### Calculated maximum zone-centre phonon frequency without LO shift and transverse speed of sound of crystals that contain ruthenium

For 10 crystals that contain ruthenium, the maximum zone-centre phonon frequency without LO shift and transverse speed of sound were calculated with PET-OMat-S, using UPET 0.3.1. The results are given in the table below.

| crystal | structure | max. phonon at Γ, no LO shift (cm⁻¹) | transverse speed of sound (km/s) |
|---|---|---|---|
| CrRuO3 | R3c | 541.4 | 3.2 |
| HfRuN2 | P4/mmm | 491.8 | 3.2 |
| Ru3W3P2 | Pm | 427.8 | 2.6 |
| NbRu3Si2 | P4/mmm | 392.8 | 3.1 |
| Al3Ni2Ru | Cmmm | 381.7 | 3.5 |
| CoRu2Si6 | P-3m1 | 338.8 | 2.7 |
| Ti2Ta2NiRu5 | P4mm | 275.8 | 2.8 |
| RhRu3 | P-6m2 | 263.5 | 3.6 |
| Co3Ni2Ru3 | Pmm2 | 255.0 | 3.4 |
| Y4MgScRu2 | R-3m | 250.9 | 1.4 |

In this table, the maximum zone-centre phonon frequency without LO shift and the transverse speed of sound show no clear relation to each other. Two crystals with nearly equal maximum zone-centre phonon frequency without LO shift are Co3Ni2Ru3 (255.0 cm⁻¹) and Y4MgScRu2 (250.9 cm⁻¹). Their transverse speed of sound still differs clearly: 3.4 km/s for Co3Ni2Ru3, 1.4 km/s for Y4MgScRu2. The highest maximum zone-centre phonon frequency without LO shift in the table belongs to CrRuO3 (541.4 cm⁻¹), and the lowest belongs to Y4MgScRu2 (250.9 cm⁻¹).